I calculated minimum direct gap, mean nearest-neighbour distance and effective hole mass for 8 crystals that contain carbon with r2SCAN+rVV10, using VASP. The results are collected in the table below.

```
crystal	minimum direct gap (eV)	mean nearest-neighbour distance (Å)	hole mass (mₑ)
VBiC2 (R3m)	0.9	2.0220	0.6
SiPbC2 (P-4m2)	1.2	2.0127	0.2
Te2C (rutile)	1.6	1.9066	0.5
Ga2CS (R3m)	1.7	2.0615	0.3
Si7GeC8 (P3m1)	3.7	1.8886	0.6
SiC (wurtzite)	4.5	1.8806	0.7
H4CN2O (P-42_1m)	5.5	1.0792	4.6
CO2 (Cmce)	7.8	1.1673	2.6
```

On the whole, a larger mean nearest-neighbour distance goes with a smaller effective hole mass in this table. An exception is VBiC2: its mean nearest-neighbour distance (2.0220 Å) is larger than that of Te2C (1.9066 Å), yet its effective hole mass (0.6 mₑ) is larger than that of Te2C (0.5 mₑ). I find the largest effective hole mass for H4CN2O (4.6 mₑ) and the smallest for SiPbC2 (0.2 mₑ).